This table collects calculated maximum zone-centre phonon frequency without LO shift, band gap and volume per atom for 18 crystals of four elements. All values come from r2SCAN calculations carried out in the unnamed plane-wave code.

```
crystal,structure,"max. phonon at Γ, no LO shift (cm⁻¹)",band gap (eV),volume per atom (Å³)
Sc3GaIn2N6,R3,625.82,1.99,14.15
Mg2SiSnO6,R3,714.27,4.40,9.95
Zr2HfTiS8,I-42m,405.94,1.00,20.47
Y2ScCu3O6,C2/m,687.38,2.74,14.41
Zn2GaAgSe4,I-42m,249.45,1.27,23.76
CaZnGeSe3,P-6,186.20,0.00,24.67
ZrNbCN,I4_1md,628.47,0.00,11.76
MgAg2GeSe4,I-4,279.45,1.00,25.84
K2TaVO6,P4/mmm,791.75,0.27,11.87
ZrTiCo2P2,P-4m2,391.20,1.29,14.27
ZnAlAsS,R3m,409.76,1.82,21.27
Al2GaB3N6,P3m1,1227.98,4.18,8.33
AlGaIn2O6,P-6m2,739.38,2.51,11.19
Ba3Nb2ZnO9,P-3m1,785.01,3.36,13.76
ZnIn2SnO6,R3,634.99,1.89,12.05
BaAgSeF,P4/nmm,267.63,1.75,22.48
Sr2ZnWO6,I4/m,846.05,3.41,12.48
Ba2TaGaO6,Fm-3m,789.47,4.46,13.10
```

As a rule, though not without exceptions, the crystals whose maximum zone-centre phonon frequency without LO shift is higher also have the larger band gap. Compared with Sc3GaIn2N6, K2TaVO6 has the higher maximum zone-centre phonon frequency without LO shift (791.75 cm⁻¹ against 625.82 cm⁻¹) and yet the smaller band gap (0.27 eV against 1.99 eV). Among the entries, 3 crystals contain zirconium. Their mean band gap is 0.76 eV, while that of the others is 2.34 eV.